## Worked example: mean nearest-neighbour distance, Young's modulus and Drude plasma energy of crystals that contain titanium

All the values in the table below come from calculations, not measurements: PBEsol in the unnamed code was used to work out the mean nearest-neighbour distance, Young's modulus and Drude plasma energy of 8 crystals that contain titanium.

```
crystal            mean nearest-neighbour distance (Å)  Young's modulus (GPa)  Drude plasma energy (eV)
TiAl2Ag (I-4m2)                                 2.7484                  139.1                       4.6
TiTaAlMo (P4mm)                                 2.7295                  204.7                       3.2
Ti2GaCu (P4/mmm)                                2.6814                  157.3                       4.1
TiNbSi4 (Amm2)                                  2.5018                  250.6                       3.9
TiCu4Ir (F-43m)                                 2.4868                  200.9                       3.2
Hf2TiC2N (P3m1)                                 2.2185                  468.9                       5.0
Ti2CN (P4/mmm)                                  2.1229                  507.0                       5.9
Ti2MoCN2 (I4/mmm)                               2.1089                  475.6                       6.4
```

There is a tendency here: the larger the mean nearest-neighbour distance, the lower the Young's modulus. It does not hold for every pair. Compared with Ti2GaCu, TiTaAlMo has the larger mean nearest-neighbour distance (2.7295 Å against 2.6814 Å), yet its Young's modulus of 204.7 GPa is higher than the 157.3 GPa of Ti2GaCu.